**Computed volume per atom and density of crystals that contain oxygen**

Gathered in the table are 8 crystals that contain oxygen, together with their volume per atom and density as calculated with SevenNet using SevenNet-l3i5+D3(BJ). Only the mean atomic mass is independent of the calculations, being determined by the formula alone.

```json
[
  {"crystal": "YScAl2O6", "structure": "I-42m", "mean atomic mass (u)": 28.4, "volume per atom (Å³)": 9.739, "density (g/cm³)": 4.840},
  {"crystal": "AgSbH4O4", "structure": "P2/m", "mean atomic mass (u)": 29.8, "volume per atom (Å³)": 10.526, "density (g/cm³)": 4.696},
  {"crystal": "MgTiO3", "structure": "cubic perovskite", "mean atomic mass (u)": 24.0, "volume per atom (Å³)": 11.141, "density (g/cm³)": 3.582},
  {"crystal": "GaInO3", "structure": "R3", "mean atomic mass (u)": 46.5, "volume per atom (Å³)": 11.410, "density (g/cm³)": 6.768},
  {"crystal": "Zn3In2O6", "structure": "P3m1", "mean atomic mass (u)": 47.4, "volume per atom (Å³)": 13.056, "density (g/cm³)": 6.033},
  {"crystal": "ScInCu2O4", "structure": "P-3m1", "mean atomic mass (u)": 43.9, "volume per atom (Å³)": 13.281, "density (g/cm³)": 5.484},
  {"crystal": "HfTiSi2N4O2", "structure": "P1", "mean atomic mass (u)": 37.1, "volume per atom (Å³)": 13.416, "density (g/cm³)": 4.586},
  {"crystal": "BaSnO2", "structure": "P2_1/c", "mean atomic mass (u)": 72.0, "volume per atom (Å³)": 19.802, "density (g/cm³)": 6.038}
]
```

The largest volume per atom in the set belongs to BaSnO2 (19.802 Å³), and the smallest to YScAl2O6 (9.739 Å³). In most of these crystals a higher mean atomic mass is matched by a larger volume per atom, although this holds as a tendency rather than a rule. One departure from the trend concerns GaInO3 and HfTiSi2N4O2. Although the mean atomic mass of GaInO3 is higher, at 46.5 u compared with 37.1 u, its volume per atom is smaller, 11.410 Å³ against 13.416 Å³.